**Calculated maximum zone-centre phonon frequency without LO shift, density, band gap and minimum optical phonon frequency of crystals of space group Cm that contain selenium**

Listed below are 11 crystals of space group Cm that contain selenium with their maximum zone-centre phonon frequency without LO shift, density, band gap and minimum optical phonon frequency, as obtained from PBE calculations in the unnamed code.

| crystal | max. phonon at Γ, no LO shift (cm⁻¹) | density (g/cm³) | band gap (eV) | min. optical phonon at Γ (cm⁻¹) |
|---|---|---|---|---|
| SnPb3TeSe3 | 110.0 | 7.284 | 0.000 | 15.7 |
| CdPb4Te2Se3 | 136.4 | 7.760 | 0.636 | 25.9 |
| SnPb4Te2Se3 | 138.5 | 7.545 | 0.410 | -30.6 |
| CdPb3TeSe3 | 150.7 | 7.309 | 0.000 | 19.8 |
| Cd2Hg3Te3Se2 | 162.7 | 6.692 | 0.000 | 20.2 |
| GePb4Te2Se3 | 173.0 | 7.398 | 0.485 | 29.5 |
| Zn3HgTe2SeS | 249.5 | 5.827 | 0.337 | 24.8 |
| Zn4Te2SeS | 273.9 | 5.121 | 0.925 | 46.5 |
| Zn3PbTe2SeS | 278.0 | 5.656 | 0.870 | 33.4 |
| Zn3CdSeS3 | 305.8 | 4.480 | 1.446 | 52.0 |
| Tl3AsSe2S | 326.0 | 6.695 | 0.922 | 23.6 |

A mean band gap of 0.900 eV is obtained for the 5 crystals that contain sulfur, compared with 0.255 eV for the others. For most crystals in the table, a larger band gap is accompanied by a higher minimum optical phonon frequency. One deviation is found for SnPb4Te2Se3 and Cd2Hg3Te3Se2. The band gap is 0.410 eV for SnPb4Te2Se3 and 0.000 eV for Cd2Hg3Te3Se2, while the minimum optical phonon frequency is -30.6 cm⁻¹ and 20.2 cm⁻¹, so the minimum optical phonon frequency of SnPb4Te2Se3 is lower despite its larger band gap. In the phonon table, imaginary frequencies are listed as negative values. A negative entry indicates that the structure is not stable in this form.